Crystals of space group P4/mmm that contain ruthenium compared by density of states near the Fermi level and Fermi velocity

We calculated the density of states near the Fermi level and Fermi velocity of 13 crystals of space group P4/mmm that contain ruthenium with PBEsol, running the calculations in FLEUR MaX-R8.1. The table gathers the results. The geometry of each crystal comes from an earlier relaxation with PBE, a separate method. One column needs no calculation at all: the mean atomic mass comes straight from the formula.

| crystal | DOS within 0.2 eV of the Fermi level (states/eV per atom) | mean atomic mass (u) | mean Fermi velocity (×10⁵ m/s) |
|---|---|---|---|
| Fe2NiRu | 1.722 | 67.86 | 1.810 |
| NiAg2Ru | 1.503 | 93.88 | 2.517 |
| Fe2CoRu | 1.239 | 67.92 | 2.355 |
| ZrCrRu2 | 1.102 | 86.34 | 2.280 |
| TaRu | 1.005 | 141.01 | 4.884 |
| IrRu | 0.928 | 146.64 | 6.692 |
| TiTaRu2 | 0.828 | 107.74 | 2.972 |
| RuWN2 | 0.770 | 78.23 | 3.842 |
| TaRuC2 | 0.747 | 76.51 | 2.586 |
| NiRuGe2 | 0.553 | 76.26 | 3.959 |
| ScHfRu2 | 0.464 | 106.40 | 5.981 |
| YHfRu2 | 0.423 | 117.38 | 6.687 |
| Al2NiRu | 0.359 | 53.43 | 5.232 |

Sort the rows by Fermi velocity and the density of states near the Fermi level mostly drops as you go, so a higher Fermi velocity usually means a lower density of states near the Fermi level. Not every pair follows this rule. TaRu has a higher Fermi velocity than TaRuC2 (4.884 ×10⁵ m/s against 2.586 ×10⁵ m/s), yet its density of states near the Fermi level is higher: 1.005 states/eV per atom against 0.747 states/eV per atom.